**Calculated density, formation energy and lattice parameter a of crystals of space group I-43d**

We ran r2SCAN calculations in VASP on 9 crystals of space group I-43d and collected their density, formation energy and lattice parameter a in the table below.

```
crystal    density (g/cm³)  formation energy (eV/atom)   a (Å)
La3Pt3Sb4              9.7                       -1.21  10.049
La3Au3As4              9.1                       -1.08   9.828
La3Pt3As4              9.6                       -1.18   9.667
La3Pd3As4              7.7                       -1.13   9.639
Ge3As4                 5.3                        0.17   8.658
Y2C3                   5.1                       -0.48   8.244
Hf3As4                10.4                       -0.91   8.097
Lu2C3                 10.0                       -0.44   7.991
Sn3N4                  6.6                        0.19   7.464
```

The formation energy ranges from -1.21 eV/atom for La3Pt3Sb4 up to 0.19 eV/atom for Sn3N4. On the whole, the lattice parameter a goes down as the formation energy goes up. Expect some exceptions. For Ge3As4 and Hf3As4 the rule breaks down. The formation energy is 0.17 eV/atom for Ge3As4 and -0.91 eV/atom for Hf3As4, while the lattice parameter a is 8.658 Å for Ge3As4 and 8.097 Å for Hf3As4, so the lattice parameter a of Ge3As4 is larger. The mean formation energy is -1.15 eV/atom among the 4 crystals that contain lanthanum and -0.29 eV/atom among the rest.